Crystals of three elements: elastic constant C11, Young's modulus and elastic constant C12

This table holds calculated elastic constant C11, Young's modulus and elastic constant C12 for 10 crystals of three elements. The method is HSEsol, the unnamed program.

| crystal | structure | C11 (GPa) | Young's modulus (GPa) | C12 (GPa) |
|---|---|---|---|---|
| ZrTaC2 | P-3m1 | 591 | 542.3 | 146 |
| Ta6AlNi | Pm-3 | 390 | 223.3 | 119 |
| ZrNbC2 | P-3m1 | 580 | 531.3 | 133 |
| Fe2PtSn | F-43m | 211 | 141.9 | 155 |
| SrNiF6 | R-3m | 84 | 70.1 | 49 |
| CuPd2Sn | P4/mmm | 215 | 151.4 | 135 |
| SrNiCl6 | R-3m | 11 | 20.3 | 5 |
| MgScCu2 | Heusler | 119 | 100.7 | 68 |
| InAuSn | half-Heusler | 105 | 54.7 | 66 |
| Y3MgN | Pm-3m | 130 | 125.9 | 52 |

Crystals with a higher elastic constant C11 mostly have a higher Young's modulus as well. One exception is InAuSn. Its elastic constant C11 is higher than that of SrNiF6, 105 GPa against 84 GPa, but its Young's modulus is lower, 54.7 GPa against 70.1 GPa. ZrTaC2 has the highest Young's modulus, 542.3 GPa, and SrNiCl6 the lowest, 20.3 GPa.